### Crystals of three elements: Young's modulus, bulk modulus, longitudinal speed of sound and minimum optical phonon frequency

We used VASP with PBEsol to calculate the Young's modulus, bulk modulus, longitudinal speed of sound and minimum optical phonon frequency of 10 crystals of three elements. The table shows what came out.

```
crystal          structure  Young's modulus (GPa)  bulk modulus (GPa)  longitudinal speed of sound (km/s)  min. optical phonon at Γ (cm⁻¹)
NaTiO2                R-3m                    217               134.5                                7.82                              191
Mn2Al3Co            P4/mmm                    238               151.1                                7.03                              158
AlNiCu                Pmmm                    141               128.7                                5.81                               94
BeSO4                  I-4                     74                31.7                                5.57                              170
Ga4As3P               Pmm2                    114                73.4                                5.16                               72
KMgCl3    cubic perovskite                     51                35.1                                5.15                               55
Li2SeO4               Cmcm                     66                54.4                                5.08                               76
Sr4SeS3              Pm-3m                     82                51.0                                4.90                               75
MgHgS2                P3m1                     44                58.6                                4.00                               45
Hg4TeSe3              Pmm2                     38                48.6                                2.90                               18
```

The minimum optical phonon frequency ranges from 18 cm⁻¹ for Hg4TeSe3 up to 191 cm⁻¹ for NaTiO2. When we compare the minimum optical phonon frequency with the longitudinal speed of sound, we see that a higher minimum optical phonon frequency usually comes with a higher longitudinal speed of sound. Li2SeO4 and Ga4As3P depart from this pattern. The minimum optical phonon frequency is higher for Li2SeO4 (76 cm⁻¹) than for Ga4As3P (72 cm⁻¹), yet the longitudinal speed of sound of Li2SeO4, at 5.08 km/s, is lower than the 5.16 km/s found for Ga4As3P. The 3 crystals that contain oxygen have a mean minimum optical phonon frequency of 146 cm⁻¹, compared with 74 cm⁻¹ for the others.